### Results for crystals of space group C2/m: density, maximum zone-centre phonon frequency without LO shift and Debye temperature

The density, maximum zone-centre phonon frequency without LO shift and Debye temperature shown here for 11 crystals of space group C2/m come from PET-OMat-S calculations run in UPET.

| crystal | density (g/cm³) | max. phonon at Γ, no LO shift (cm⁻¹) | elastic Debye temperature (K) |
|---|---|---|---|
| In2Ag3Bi2 | 9.3 | 139.6 | 115 |
| Pb4TeSeS2 | 7.7 | 174.6 | 181 |
| Ba5SeS4 | 4.3 | 206.9 | 236 |
| MnCoPd2 | 9.7 | 229.5 | 341 |
| Ni2Cu3 | 9.1 | 252.4 | 409 |
| Fe6Co | 8.1 | 300.0 | 471 |
| Mg5SeS4 | 3.0 | 307.2 | 506 |
| Al2NiS4 | 3.4 | 398.9 | 414 |
| Zr5HfN6 | 8.2 | 490.6 | 573 |
| YSc4N5 | 4.6 | 601.5 | 784 |
| Sc2AlIn2N5 | 6.0 | 607.9 | 628 |

At 607.9 cm⁻¹, the maximum zone-centre phonon frequency without LO shift of Sc2AlIn2N5 is the highest maximum zone-centre phonon frequency without LO shift here. The lowest maximum zone-centre phonon frequency without LO shift is that of In2Ag3Bi2, at 139.6 cm⁻¹. In most cases, the crystals with a higher maximum zone-centre phonon frequency without LO shift also show a higher Debye temperature. Not every pair fits. The maximum zone-centre phonon frequency without LO shift of Al2NiS4 is higher than that of Fe6Co (398.9 cm⁻¹ against 300.0 cm⁻¹), and still the Debye temperature of Al2NiS4 is lower (414 K against 471 K). For the 3 crystals that contain nitrogen, the mean maximum zone-centre phonon frequency without LO shift comes to 566.7 cm⁻¹. The remaining crystals average 251.1 cm⁻¹.